## The density, minimum direct gap and lattice parameter a of crystals with the antifluorite structure

We calculate the density, minimum direct gap and lattice parameter a of 12 crystals with the antifluorite structure with MS2 in GPAW, and the following table reports the results. The calculations do not produce the mean atomic mass. We obtain it from the formula.

```
crystal	density (g/cm³)	minimum direct gap (eV)	a (Å)	mean atomic mass (u)
Ca2C	2.48	0.3	6.2719	31
Mg2Ge	3.11	1.5	6.3708	40
Mg2C	2.54	1.8	5.4109	20
Mg2Si	2.02	2.4	6.3195	26
Rb2Se	3.20	2.6	8.0372	83
Na2Se	2.68	2.7	6.7633	42
Na2Te	3.02	2.7	7.2566	58
K2Te	2.53	2.7	8.1468	69
Rb2S	2.89	2.8	7.7521	68
Li2Te	3.46	3.9	6.4778	47
Li2Se	2.90	4.2	5.9667	31
Li2O	2.01	5.5	4.6185	10
```

K2Te shows the largest lattice parameter a in the table (8.1468 Å), while Li2O shows the smallest (4.6185 Å). The table shows a general tendency for the lattice parameter a to rise as the mean atomic mass rises. Li2Se and Mg2Si depart from the trend. With a mean atomic mass of 31 u, Li2Se exceeds Mg2Si (26 u), yet the lattice parameter a of Li2Se, 5.9667 Å, is smaller than that of Mg2Si, 6.3195 Å. The 3 crystals that contain lithium have a mean lattice parameter a of 5.6877 Å, the others one of 6.9255 Å. The series Li2Te 6.4778 Å, Na2Te 7.2566 Å, K2Te 8.1468 Å changes only one element, moving down its group, and the lattice parameter a grows at each step.